**Mean nearest-neighbour distances in crystals of space group R3m that contain arsenic**

None of the numbers in this table were measured. They are the mean nearest-neighbour distances of 7 crystals of space group R3m that contain arsenic, computed with rSCAN in GPAW 26.7.0. One column is different in kind: the mean atomic mass is simply worked out from the formula of each crystal.

| crystal | mean atomic mass (u) | mean nearest-neighbour distance (Å) |
|---|---|---|
| Al2AsP | 40 | 2.393 |
| Ga2AsP | 61 | 2.395 |
| AgAsO3 | 46 | 1.811 |
| In2AsP | 84 | 2.575 |
| GaInAs2 | 84 | 2.504 |
| B2SbAs | 55 | 2.119 |
| GaSbAs2 | 85 | 2.540 |

No crystal here exceeds In2AsP in mean nearest-neighbour distance, which reaches 2.575 Å, and none falls below AgAsO3, at 1.811 Å. There is a general tendency in the table for a higher mean atomic mass to go along with a larger mean nearest-neighbour distance. Compare AgAsO3 and Al2AsP: the mean atomic mass is higher for AgAsO3 (46 u, against 40 u), while the mean nearest-neighbour distance is smaller (1.811 Å, against 2.393 Å). Along Al2AsP 2.393 Å, Ga2AsP 2.395 Å, In2AsP 2.575 Å, which differ only in one element taken from successive rows of the same group, the mean nearest-neighbour distance increases throughout.